# Calculated elastic constant C44, bulk modulus and elastic constant C13 of crystals that contain tin

For 16 crystals that contain tin, the elastic constant C44, bulk modulus and elastic constant C13 were calculated with SevenNet-l3i5 using SevenNet 0.13.0. The results are given below.

```
crystal              C44 (GPa)  bulk modulus (GPa)  C13 (GPa)
TiGe2SnO6 (P4/mmm)        56.9                 186      117.9
Ti4AlW2Sn (R-3m)          12.9                 152      131.7
BaSrTiSnO6 (P4/mmm)       93.4                 151       88.9
Ba3TiSn2O9 (P-3m1)        89.4                 147       82.2
CoSnO3 (R32)              42.5                 146      105.7
In2GeSnO6 (R3)            40.9                 125       88.8
Zr5AuSn3 (P6_3/mcm)       34.7                 104       67.4
CoCu3Sn4 (P-3m1)          37.2                  91       71.5
Ti2Ga2GeSn (P4mm)         21.8                  84       68.0
InAuPdSn (P3m1)           21.1                  81       65.5
Si2Ge3Sn (P3m1)           25.9                  66       43.6
CdSn2S3 (P-3m1)           20.6                  62       51.1
GeSnS2 (P4/mmm)           16.2                  60       20.8
SiSn (P3m1)               19.5                  57       40.9
Cu2HgSnSe4 (I-4)          22.4                  53       46.6
CsKSn2Cl6 (P4/mmm)         3.9                  22        9.5
```

Crystals with a higher elastic constant C44 tend to have a higher bulk modulus. The tendency does not hold for Si2Ge3Sn and Ti4AlW2Sn. The elastic constant C44 of Si2Ge3Sn is higher, 25.9 GPa against 12.9 GPa, but its bulk modulus, 66 GPa, is lower than that of Ti4AlW2Sn, 152 GPa. Of the crystals listed, BaSrTiSnO6 has the highest elastic constant C44 (93.4 GPa) and CsKSn2Cl6 the lowest elastic constant C44 (3.9 GPa). For the 5 crystals that contain oxygen, the mean elastic constant C44 is 64.6 GPa. For the remaining crystals it is 21.5 GPa.